Table contents: band gaps of 12 crystals of space group C2/m that contain germanium, from HSE06@PBE calculations performed with GPAW. The calculations used structures relaxed at the r2SCAN level. The mean atomic mass column is obtained from composition alone, not from the calculations.

| crystal | band gap (eV) | mean atomic mass (u) |
|---|---|---|
| Mg2Si2GeO8 | 5.322 | 23.49 |
| Si3GeO8 | 6.058 | 23.74 |
| Si6GeSnO16 | 5.653 | 25.66 |
| MgZnGeO4 | 4.236 | 32.33 |
| ZrGe3O8 | 3.784 | 36.43 |
| Ge3SnO8 | 3.138 | 38.72 |
| Si3Ge | 1.081 | 39.22 |
| In2Ge2O7 | 3.753 | 44.26 |
| Ge3PbO8 | 2.083 | 46.09 |
| Cd3SiGe2N6 | 1.525 | 49.55 |
| SiGe2 | 1.028 | 57.78 |
| Ge6Te3Se2S | 0.549 | 84.05 |

Crystals with a higher mean atomic mass tend to have a smaller band gap. For Ge3PbO8 and Si3Ge the trend does not hold: Ge3PbO8 has the higher mean atomic mass (46.09 u, 39.22 u for Si3Ge), and its band gap of 2.083 eV is larger than the 1.081 eV of Si3Ge. Averaged over the 8 crystals that contain oxygen, the band gap is 4.253 eV. The other crystals average 1.046 eV. Si3GeO8 has the largest band gap in the table (6.058 eV), and Ge6Te3Se2S has the smallest band gap (0.549 eV).